This entry gives longitudinal speed of sound and transverse speed of sound for 9 crystals that contain tantalum. The values come from PET-OMat-S calculations in UPET 0.3.1. The column for mean atomic mass is not computed. It is taken from the chemical formula.

```
crystal,structure,mean atomic mass (u),longitudinal speed of sound (km/s),transverse speed of sound (km/s)
Hf3TaSiGe,Ama2,136,4.763,2.829
TaFeNiPt,P4mm,123,4.521,2.304
TaNb4W2Mo3,Amm2,121,5.114,2.415
Ta5NbB4,P4/m,104,5.939,3.494
TaNbAsP,Imm2,95,5.814,3.288
HfTaVC2,R3m,87,5.858,3.385
TaAlFe2,Heusler,80,6.291,3.695
TaNb3C4,R-3m,63,7.394,4.162
TaNb5N6,P-62m,61,7.805,4.371
```

Longitudinal speed of sound and transverse speed of sound tend to rise together. Where the longitudinal speed of sound is higher, the transverse speed of sound is mostly higher. Compare TaNb4W2Mo3 with Hf3TaSiGe. TaNb4W2Mo3 has the higher longitudinal speed of sound (5.114 km/s against 4.763 km/s), but its transverse speed of sound is lower (2.415 km/s against 2.829 km/s). For longitudinal speed of sound, the top value is 7.805 km/s, for TaNb5N6. The bottom value is 4.521 km/s, for TaFeNiPt. Crystals that contain niobium number 5. On average their longitudinal speed of sound is 6.413 km/s. For the remaining crystals it is 5.358 km/s.